For 17 crystals that contain antimony, the longitudinal speed of sound and shear modulus were computed with MACE-MPA-0 using MACE, and the results are given in the table. Unlike the other columns, the mean atomic mass is derived from the formula rather than from the calculations.

```
crystal,longitudinal speed of sound (km/s),shear modulus (GPa),mean atomic mass (u)
GaIn2B2Sb5 (Imm2),3.8,20,93
Al4SbP3 (Amm2),6.7,38,40
Al3Sb2As (Cmcm),4.1,20,67
AuSbTe2 (R3m),2.2,13,143
B7Sb3P4 (R3m),6.8,59,40
Al3GaGeSb2Te (Cm),4.4,24,74
Na2NbSbO6 (R-3),5.1,35,36
InSb (wurtzite),3.4,18,118
SrBiSbO6 (P312),4.6,39,57
Al3Ga2Sb4As (Imm2),4.4,26,78
Ni4Bi3Sb (P-3m1),3.8,46,123
Al2B2SbP3 (Fmm2),6.3,36,36
Ga2In2SbAs2P (Pm),4.1,24,84
AlGa2Sb2As (P3m1),4.3,27,81
RhIr3Sb4Se4 (R3),4.8,74,124
In4Sb3As (P-43m),3.5,18,112
K2TaSbO6 (Fm-3m),7.0,111,48
```

As a rule, though with some exceptions, the longitudinal speed of sound is higher for crystals whose shear modulus is higher. Compared with Al3GaGeSb2Te, Ni4Bi3Sb has a higher shear modulus (46 GPa versus 24 GPa) but a lower longitudinal speed of sound (3.8 km/s versus 4.4 km/s), contrary to the general pattern. The comparison of RhIr3Sb4Se4 with Al4SbP3 also runs against the tendency. With a shear modulus of 74 GPa, compared with 38 GPa for Al4SbP3, RhIr3Sb4Se4 has the higher shear modulus of the two, but its longitudinal speed of sound is lower: 4.8 km/s against 6.7 km/s. Averaged over the 3 crystals that contain oxygen, the shear modulus is 62 GPa. The remaining crystals give a mean of 32 GPa.